Listed below are 10 point defects in crystals that contain germanium with their defect formation energy and maximum shift of a host atom. All values were computed with PET-OMat-S using UPET 0.3.1.

\begin{tabular}{lrrrr}
\hline
crystal & crystal structure & defect & defect formation energy (eV) & max. shift of a host atom (Å) \\
\hline
SiGe & wurtzite & Ge vacancy, cell of 47 atoms & 3.413 & 0.419 \\
Si2GeN4 & P1 & Ge interstitial, cell of 29 atoms & 4.568 & 0.254 \\
Ge & R-3m & Ge vacancy, +1.6\% biaxial strain in the (111) plane, cell of 31 atoms & 2.565 & 0.367 \\
Si2Ge3 & R-3m & Si interstitial, cell of 31 atoms & 3.307 & 1.479 \\
Si4Ge3Sn2C3 & P3m1 & Sn-on-Ge antisite (site 2 of 3), cell of 36 atoms & 1.087 & 0.146 \\
FeCu2GeS4 & I-42m & Cu vacancy, cell of 31 atoms & 0.395 & 0.085 \\
SiGe2 & Imma & Li interstitial, cell of 31 atoms & -0.058 & 0.080 \\
Pd2Pt2SiGe & Pmmm & Pt-on-Si antisite, cell of 24 atoms & 2.861 & 0.384 \\
GeSn7 & P-43m & Sn vacancy (next to 1 Ge and 3 Sn), cell of 31 atoms & 1.499 & 0.649 \\
Ge3N4 & P6\_3/m & Ge interstitial, cell of 29 atoms & 4.302 & 0.057 \\
\hline
\end{tabular}

Within this set, the maximum shift of a host atom gives no useful indication of the defect formation energy. No crystal in the table exceeds the Si interstitial in Si2Ge3 in maximum shift of a host atom (1.479 Å), and none falls below the Ge interstitial in Ge3N4 (0.057 Å). Energies are for neutral defects. Atoms removed or added are exchanged with the pure elements.